A comparison of band gaps across crystals of space group P2_1/c

For 17 crystals of space group P2_1/c, the band gaps were calculated with HSE06@PBE using GPAW, and the results are gathered in the following table. Before these calculations were carried out, the crystal structures had been relaxed with a different method, PBE. Unlike the other columns, the mean atomic mass is not calculated but simply follows from the formula of each crystal.

| crystal | mean atomic mass (u) | band gap (eV) |
|---|---|---|
| SnPS3 | 49 | 2.5 |
| AgP2 | 57 | 1.3 |
| SnPTe3 | 106 | 1.0 |
| TeSeO6 | 38 | 2.0 |
| SnPSe3 | 77 | 1.9 |
| ZrHfO4 | 56 | 5.6 |
| K2Li3GaO4 | 23 | 5.1 |
| BaGa2As2 | 85 | 1.6 |
| BaPSe3 | 81 | 3.1 |
| HfGeO4 | 53 | 4.1 |
| SnPO3 | 40 | 4.8 |
| HfS2 | 81 | 1.9 |
| NaSb | 72 | 0.8 |
| Pb2O3 | 92 | 1.8 |
| SrLiSbS3 | 52 | 2.3 |
| Ca3WO6 | 40 | 5.0 |
| MgSiO3 | 20 | 6.5 |

Of all the crystals listed, MgSiO3 shows the largest band gap (6.5 eV), while the smallest band gap belongs to NaSb (0.8 eV). On the whole, crystals with a larger band gap tend to have a lower mean atomic mass, although the tendency is not without exceptions. The comparison between ZrHfO4 and TeSeO6 does not fit this picture. The band gap of ZrHfO4 is 5.6 eV, larger than the 2.0 eV of TeSeO6, but the mean atomic mass of ZrHfO4 is higher, at 56 u compared with 38 u.